This table lists the Debye temperature, mean nearest-neighbour distance, Young's modulus and Poisson's ratio of 10 crystals of space group P4/mmm. The values were calculated with PBE in CP2K 2026.2.

```
crystal    elastic Debye temperature (K)  mean nearest-neighbour distance (Å)  Young's modulus (GPa)  Poisson's ratio
ScHfN2                            649.59                                2.249                 434.25           0.1989
FeSi2                             710.52                                2.349                 303.21           0.2210
Al2CoCu                           473.14                                2.503                 167.83           0.3139
Hf2SiC                            405.68                                2.505                 245.45           0.2379
LaSc2S4Cl                         261.26                                2.558                  44.10           0.3703
LaSc2S4Br                         242.74                                2.590                  41.99           0.3714
LaSc2S4I                          226.91                                2.616                  40.07           0.3707
Pd2SiGe                           217.99                                2.712                  61.96           0.4225
Y2BiSb                            238.04                                3.137                  87.26           0.2502
YAlIn2                            260.20                                3.192                  78.86           0.2754
```

Among these crystals, the Young's modulus is highest for ScHfN2, with 434.25 GPa. It is lowest for LaSc2S4I, with 40.07 GPa. When the Poisson's ratio is higher, the Young's modulus is usually lower. Comparing Pd2SiGe and LaSc2S4I shows an exception. The Poisson's ratio is higher for Pd2SiGe (0.4225) than for LaSc2S4I (0.3707). The Young's modulus, however, is higher for Pd2SiGe (61.96 GPa) than for LaSc2S4I (40.07 GPa). I split the table into two groups. The 3 crystals that contain sulfur have a mean Young's modulus of 42.05 GPa. For the rest, the mean is 196.97 GPa. We should keep one limit in mind. These calculations cannot tell whether each crystal can actually be made. Some are only known on paper.